Calculated densities of states near the Fermi level of crystals of space group Pmm2 that contain tungsten

For 9 crystals of space group Pmm2 that contain tungsten I ran PBE calculations in Quantum ESPRESSO. The table shows the resulting densities of states near the Fermi level. I took the crystal structures from an earlier relaxation with PBEsol and did not relax them again. The average atomic mass is fixed by the formula, so it doesn't depend on the calculations.

| crystal | DOS within 0.2 eV of the Fermi level (states/eV per atom) | mean atomic mass (u) |
|---|---|---|
| NbWCN | 0.118 | 75.69 |
| WMoC2 | 0.184 | 75.95 |
| TaWN2 | 0.387 | 98.20 |
| HfW3C2N2 | 0.448 | 97.76 |
| ZrW3Si2Ge2 | 0.456 | 105.52 |
| PtIrWMo | 0.507 | 166.77 |
| WMoN2 | 0.515 | 76.95 |
| CuIrWMo | 0.662 | 133.89 |
| NiW | 0.886 | 121.27 |

I get the highest density of states near the Fermi level for NiW, 0.886 states/eV per atom, and the lowest density of states near the Fermi level for NbWCN, 0.118 states/eV per atom. I see a tendency for a higher mean atomic mass to come with a higher density of states near the Fermi level, with a few entries that don't follow it. One case that doesn't fit is TaWN2 compared with WMoN2. The mean atomic mass of TaWN2 is 98.20 u and that of WMoN2 is 76.95 u, but the density of states near the Fermi level of TaWN2 (0.387 states/eV per atom) is lower than the 0.515 states/eV per atom of WMoN2. I get a mean density of states near the Fermi level of 0.250 states/eV per atom for the 3 crystals that contain carbon and 0.569 states/eV per atom for all others.